Listed here are 9 crystals of three elements with their electronic permittivity, band gap and effective hole mass. I obtained every value from PBE calculations run in VASP 6.6.1.

| crystal | electronic relative permittivity | band gap (eV) | hole mass (mₑ) |
|---|---|---|---|
| TiPtSi (half-Heusler) | 18.270 | 0.88 | 0.8 |
| Tl3SbS3 (R3m) | 8.707 | 1.58 | 0.5 |
| Al4GaP5 (I-4m2) | 8.609 | 1.63 | 0.3 |
| Ag3SbS3 (R3c) | 8.602 | 0.94 | 0.6 |
| CaZnSe2 (P3m1) | 5.709 | 1.27 | 0.7 |
| SnSiO4 (P-42_1m) | 4.134 | 1.73 | 1.6 |
| Si3GeO8 (Immm) | 3.684 | 3.52 | 1.3 |
| SrMgBr4 (R-3m) | 3.657 | 2.60 | 1.2 |
| Si3CO8 (C2) | 2.529 | 5.77 | 2.2 |

The electronic permittivity ranges from 2.529 for Si3CO8 to 18.270 for TiPtSi. As a rule, a higher electronic permittivity goes with a smaller band gap here, with some exceptions. Tl3SbS3 goes against this. Its electronic permittivity is higher than that of Ag3SbS3 (8.707 against 8.602), yet its band gap is larger (1.58 eV against 0.94 eV). Another case I noted: the electronic permittivity of Al4GaP5 is higher than that of CaZnSe2 (8.609 and 5.709), while its band gap, at 1.63 eV, is larger than the 1.27 eV I obtained for CaZnSe2.